# Minimum direct gap, mean nearest-neighbour distance and energy above the bulk for sheets that contain selenium: calculated values

For 7 sheets that contain selenium, we calculated minimum direct gap, mean nearest-neighbour distance and energy above the bulk with rev-vdW-DF2 as implemented in VASP 6.6.1, and the results are collected below.

```
crystal             form  minimum direct gap (eV)  mean nearest-neighbour distance (Å)  energy above the bulk (J/m²)
AlGe2SbSe5  single layer                      0.8                                2.729                          0.36
ZrSn2Se3S3  single layer                      0.7                                2.608                          0.28
Hf4Se3S5    single layer                      0.8                                2.569                          0.32
ZrSe3       single layer                      0.6                                2.567                          0.33
Ga2InSe3        2 layers                      1.1                                2.525                          0.26
Ga2TeSe     single layer                      1.2                                2.520                          0.26
AlSe        single layer                      2.7                                2.469                          0.26
```

The mean nearest-neighbour distance runs from 2.469 Å for AlSe up to 2.729 Å for AlGe2SbSe5. There is a clear tendency in the table for a higher energy above the bulk to come with a larger mean nearest-neighbour distance. The tendency does not hold for ZrSe3 and ZrSn2Se3S3. The energy above the bulk is 0.33 J/m² for ZrSe3 and 0.28 J/m² for ZrSn2Se3S3, while the mean nearest-neighbour distance is 2.567 Å and 2.608 Å respectively, so the mean nearest-neighbour distance of ZrSe3 is smaller.